Each of the 12 point defects in crystals that contain magnesium in this table has its maximum atomic spin moment, maximum gap near the Fermi level and change in volume per atom given, calculated with PBEsol in VASP 6.6.1.

```json
[
  {"crystal": "Mg7ZnO8", "crystal structure": "P2/m", "defect": "14.3% Li", "max. spin moment of an atom (μB)": 0.18, "max. gap near the Fermi level (eV)": 4.01, "change in volume (%)": -1.296},
  {"crystal": "Mg3CdO4", "crystal structure": "P4/mmm", "defect": "Fe-doped, −2% biaxial strain in the (001) plane, cell of 32 atoms", "max. spin moment of an atom (μB)": 3.53, "max. gap near the Fermi level (eV)": 0.89, "change in volume (%)": 0.235},
  {"crystal": "MgSiO3", "crystal structure": "C2/c", "defect": "Au-doped, cell of 40 atoms", "max. spin moment of an atom (μB)": 0.54, "max. gap near the Fermi level (eV)": 2.12, "change in volume (%)": 3.917},
  {"crystal": "MgTiO3", "crystal structure": "R-3", "defect": "16.7% N", "max. spin moment of an atom (μB)": 0.51, "max. gap near the Fermi level (eV)": 2.11, "change in volume (%)": 2.407},
  {"crystal": "MgScGaO4", "crystal structure": "R3m", "defect": "Ag-doped, cell of 28 atoms", "max. spin moment of an atom (μB)": 0.39, "max. gap near the Fermi level (eV)": 1.57, "change in volume (%)": 2.154},
  {"crystal": "MgCdSn2O6", "crystal structure": "R3", "defect": "25% Al", "max. spin moment of an atom (μB)": 0.11, "max. gap near the Fermi level (eV)": 1.93, "change in volume (%)": -4.167},
  {"crystal": "MgS", "crystal structure": "wurtzite", "defect": "4.17% As", "max. spin moment of an atom (μB)": 0.30, "max. gap near the Fermi level (eV)": 2.15, "change in volume (%)": 0.800},
  {"crystal": "Mg2SiO4", "crystal structure": "spinel", "defect": "12.5% Ga", "max. spin moment of an atom (μB)": 0.08, "max. gap near the Fermi level (eV)": 4.66, "change in volume (%)": 1.515},
  {"crystal": "MgCr2O4", "crystal structure": "spinel", "defect": "12.5% Mn", "max. spin moment of an atom (μB)": 3.70, "max. gap near the Fermi level (eV)": 0.20, "change in volume (%)": 0.423},
  {"crystal": "Mg3Zn2O5", "crystal structure": "C2/m", "defect": "Au-doped, cell of 30 atoms", "max. spin moment of an atom (μB)": 0.46, "max. gap near the Fermi level (eV)": 0.76, "change in volume (%)": 2.911},
  {"crystal": "Mg3Al2O6", "crystal structure": "R3m", "defect": "16.7% N", "max. spin moment of an atom (μB)": 0.65, "max. gap near the Fermi level (eV)": 1.43, "change in volume (%)": 2.256},
  {"crystal": "Mg8SeS7", "crystal structure": "P3m1", "defect": "4.76% P", "max. spin moment of an atom (μB)": 0.29, "max. gap near the Fermi level (eV)": 2.50, "change in volume (%)": 0.520}
]
```

Crystals with a larger maximum gap near the Fermi level mostly have a smaller maximum atomic spin moment. Ag-doped MgScGaO4 and Au-doped MgSiO3 are one counterexample. The maximum gap near the Fermi level of Au-doped MgSiO3 (2.12 eV) is larger than that of Ag-doped MgScGaO4 (1.57 eV), but the maximum atomic spin moment of Au-doped MgSiO3 (0.54 μB) is larger than that of Ag-doped MgScGaO4 (0.39 μB). The maximum atomic spin moment ranges from 0.08 μB for Mg2SiO4 with 12.5% Ga up to 3.70 μB for MgCr2O4 with 12.5% Mn.